The table lists the volume per atom and formation energy of 15 crystals of space group Cm, calculated with r2SCAN in the unnamed code.

```
crystal        volume per atom (Å³)  formation energy (eV/atom)
Ga3SbAsP                      23.72                     -0.3561
Ga6AsN5                       12.93                     -0.4022
Ta3Nb4VC5N3                   10.99                     -0.6652
Ge5C7                         12.30                      0.7890
Zr4Si3Ge5                     17.69                     -0.6280
GaIn7Sb7N                     31.23                     -0.1103
Al2InB3Sb3As3                 21.74                      0.2205
HgSnPb2                       28.68                      0.0769
Zr2HfTiSi8                    15.99                     -0.5944
Si3GeSnPb3                    29.45                      0.3015
Cs4GeSnI11Cl                  44.40                     -1.2018
HfMoO5                        14.29                     -2.7078
Al2B4Sb2As3P                  17.90                     -0.0092
ZrHf3Pb8                      25.14                      0.0133
Cd3TeSeS                      29.60                     -0.6972
```

The formation energy does not follow the volume per atom in any clear way here. The 3 crystals that contain hafnium have a mean formation energy of -1.0963 eV/atom, the others one of -0.2235 eV/atom.

Such calculations leave open whether all of these crystals can be made. Several exist only on paper.